### A table of calculated density, band gap and volume per atom for crystals that contain selenium

We calculated the density, band gap and volume per atom of 18 crystals that contain selenium with PBE+D3(BJ), using SIESTA, and collected the results in the table below. Unlike the other columns, the mean atomic mass was derived from the formula rather than calculated.

```
crystal,density (g/cm³),band gap (eV),mean atomic mass (u),volume per atom (Å³)
Zn3SeS2 (P3m1),4.484,1.7,56.54,20.94
AlCuSe2 (I-42d),4.703,1.2,62.12,21.93
MgZn2HgSe4 (Pmm2),5.594,1.0,83.94,24.92
Bi2Se3 (Pnma),7.693,0.8,130.97,28.27
Na2Sb2TeSe3 (Pm),5.072,0.8,81.75,26.77
SiSe2 (P6_222),3.227,0.7,62.01,31.91
Mg3Zn2Se5 (Immm),5.086,0.7,59.85,19.54
MgHgTeSe (Pmm2),5.786,0.7,107.87,30.96
Mg2HgTe2Se (P3m1),5.099,0.6,97.23,31.66
Mg2ZnHgTe3Se (Pm),5.320,0.6,97.04,30.29
GaIn2Se2S (Cm),4.989,0.6,81.56,27.15
ZnBi2Se4 (R-3m),7.371,0.2,114.17,25.72
GeSeS (P3m1),4.804,0.0,61.22,21.16
Hg4Te3Se (P-43m),7.792,0.0,158.02,33.67
CdHg4Se5 (I-4m2),7.340,0.0,130.96,29.63
Sb2Te2Se (R-3m),6.403,0.0,115.54,29.97
HgSe (zinc blende),7.845,0.0,139.78,29.59
Hg2TeSe (P3m1),7.732,0.0,151.94,32.63
```

The largest volume per atom in the table was found for Hg4Te3Se, at 33.67 Å³, and the smallest for Mg3Zn2Se5, at 19.54 Å³. Crystals with a larger volume per atom mostly showed a higher mean atomic mass as well.

The tendency did not hold for SiSe2 compared with ZnBi2Se4: with a larger volume per atom (31.91 Å³ against 25.72 Å³), SiSe2 had a lower mean atomic mass, 62.01 u against 114.17 u. For the 3 crystals that contain sulfur, the mean volume per atom came to 23.08 Å³. For the remaining crystals it came to 28.50 Å³.